### Computed Fermi velocities for crystals with the Heusler structure that contain ruthenium

We calculated the Fermi velocities of 6 crystals with the Heusler structure that contain ruthenium with r2SCAN, using VASP 6.6.1, and list them in the following table. The structures had been relaxed with PBE before these calculations. The mean atomic mass is not a calculated result but follows from the chemical formula.

```
crystal  mean atomic mass (u)  mean Fermi velocity (×10⁵ m/s)
FeRu2Si                    72                            4.10
LiIn2Ru                    84                            6.63
LiGa2Ru                    62                            7.25
LiCrRu2                    65                            3.66
LiCd2Ru                    83                            4.62
Al2CoRu                    53                            6.27
```

The values of mean atomic mass scatter without a clear dependence on Fermi velocity.